# Data on electron affinity and minimum direct gap for films that contain indium

Listed below are 13 films that contain indium with their electron affinity and minimum direct gap, all calculated with PBEsol in the unnamed code.

```
crystal                 crystal structure                    film  electron affinity (eV)  minimum direct gap (eV)
Al2GaInP4(11-20)                      R3m                   3.9 Å                   3.815                    2.093
In5As4P(100)                          I-4                  19.1 Å                   3.863                    0.563
Al2Ga2In2Sb3As3(10-10)                  –  7 Å, Sb at the surface                   3.910                    0.151
ScInSe2(11-20)                        R3m                   5.7 Å                   3.961                    0.862
AlIn2P3(010)                         Imm2                  12.2 Å                   4.074                    1.540
InCdSbS(11-20)                        R3m                  11.0 Å                   4.109                    0.831
In2CuAgS4(100)                        I-4                   8.4 Å                   4.272                    0.820
ZnInAsSe(11-20)                       R3m                  16.7 Å                   4.327                    0.789
AlInSbP(11-20)                        R3m                  10.5 Å                   4.436                    0.736
InN(10-10)                       wurtzite                   6.1 Å                   4.611                    0.626
In6PN5(10-10)                        P31m                  10.9 Å                   4.624                    0.495
TaInSe2S2(001)                     P2_1/c                   6.3 Å                   4.869                    1.004
InAgS2(100)                        Pna2_1                  10.5 Å                   4.891                    0.815
```

Comparing minimum direct gap with electron affinity across the entries reveals no clear pattern.